For 12 films with (110) faces I computed minimum direct gap and ionisation energy at the LDA level in VASP. The table gives the values. I took the crystal structures from a previous relaxation with PBE.

```json
[
  {"crystal": "CdS(110)", "crystal structure": "zinc blende", "film": "10.5 Å", "minimum direct gap (eV)": 1.38, "ionisation energy (eV)": 6.2},
  {"crystal": "GaP(110)", "crystal structure": "zinc blende", "film": "5.8 Å", "minimum direct gap (eV)": 0.82, "ionisation energy (eV)": 5.6},
  {"crystal": "SiO2(110)", "crystal structure": "C222_1", "film": "8.8 Å", "minimum direct gap (eV)": 2.56, "ionisation energy (eV)": 7.5},
  {"crystal": "SiGe(110)", "crystal structure": "zinc blende", "film": "15.9 Å, H-capped", "minimum direct gap (eV)": 0.82, "ionisation energy (eV)": 4.6},
  {"crystal": "BN(110)", "crystal structure": "zinc blende", "film": "10.3 Å", "minimum direct gap (eV)": 2.87, "ionisation energy (eV)": 7.0},
  {"crystal": "GeSe2(110)", "crystal structure": "I-42d", "film": "12.8 Å", "minimum direct gap (eV)": 1.39, "ionisation energy (eV)": 6.3},
  {"crystal": "GeO2(110)", "crystal structure": "rutile", "film": "12.7 Å", "minimum direct gap (eV)": 1.26, "ionisation energy (eV)": 8.2},
  {"crystal": "GaAs(110)", "crystal structure": "zinc blende", "film": "16.3 Å", "minimum direct gap (eV)": 0.55, "ionisation energy (eV)": 5.1},
  {"crystal": "InP(110)", "crystal structure": "zinc blende", "film": "8.4 Å", "minimum direct gap (eV)": 1.09, "ionisation energy (eV)": 5.4},
  {"crystal": "AlN(110)", "crystal structure": "zinc blende", "film": "9.3 Å", "minimum direct gap (eV)": 2.84, "ionisation energy (eV)": 6.0},
  {"crystal": "InSb(110)", "crystal structure": "zinc blende", "film": "9.4 Å", "minimum direct gap (eV)": 0.62, "ionisation energy (eV)": 4.8},
  {"crystal": "ZnSe2(110)", "crystal structure": "Pa-3", "film": "6.7 Å", "minimum direct gap (eV)": 0.67, "ionisation energy (eV)": 5.3}
]
```

The ionisation energy and the minimum direct gap tend to rise together: a higher ionisation energy usually comes with a larger minimum direct gap. An exception is GeO2(110): its ionisation energy (8.2 eV) is higher than that of AlN(110) (6.0 eV), yet its minimum direct gap (1.26 eV) is smaller than that of AlN(110) (2.84 eV). The highest ionisation energy in the table belongs to GeO2(110) (8.2 eV), the lowest to SiGe(110) (4.6 eV).